For 17 crystals that contain zinc, the effective electron mass and minimum direct gap were calculated with LDA in CP2K 2026.2 and collected in the table below. All crystal structures came from an earlier relaxation with r2SCAN. Mean atomic masses were taken from the formulas, not from the calculations.

| crystal | structure | electron mass (mₑ) | mean atomic mass (u) | minimum direct gap (eV) |
|---|---|---|---|---|
| La2ZnNiO6 | R-3 | 1.614 | 49.8 | 0.909 |
| CsZnAs3O6 | R3 | 0.951 | 47.2 | 2.926 |
| ScZnAlO4 | Imma | 0.360 | 28.8 | 3.313 |
| CaZnO2 | I4_1/amd | 0.341 | 34.4 | 2.944 |
| Zn3PbTe2Se2 | Pm | 0.297 | 102.1 | 1.004 |
| Mg2ZnO3 | P-6m2 | 0.286 | 27.0 | 2.256 |
| MgZnSn2O6 | R3 | 0.231 | 42.3 | 1.734 |
| Mg3Zn3Cd2O8 | Cm | 0.185 | 38.9 | 0.540 |
| Zn6TeS5 | C2 | 0.137 | 56.7 | 1.420 |
| Zn5Se2S3 | Cm | 0.121 | 58.1 | 1.430 |
| Zn6TeSe3S2 | Pm | 0.094 | 68.4 | 0.760 |
| MgZn3Te2Se2 | Pm | 0.090 | 79.2 | 0.864 |
| Zn6Te5S | P-4m2 | 0.085 | 88.5 | 1.013 |
| Zn5Te2Se2S | Imm2 | 0.084 | 77.2 | 0.851 |
| Zn3Te2Se | P3m1 | 0.078 | 88.4 | 0.510 |
| Zn3CdTe2Se2 | Pm | 0.058 | 90.2 | 0.435 |
| Zn5HgTe6 | Cm | 0.057 | 107.8 | 0.757 |

- Where the effective electron mass was larger, the minimum direct gap was mostly larger too.
- La2ZnNiO6 and Mg2ZnO3 did not fit this. The effective electron mass of La2ZnNiO6 was larger (1.614 mₑ against 0.286 mₑ), but its minimum direct gap, 0.909 eV, was smaller than the 2.256 eV of Mg2ZnO3.
- At the two ends of the range of effective electron mass stood La2ZnNiO6 with 1.614 mₑ and Zn5HgTe6 with 0.057 mₑ.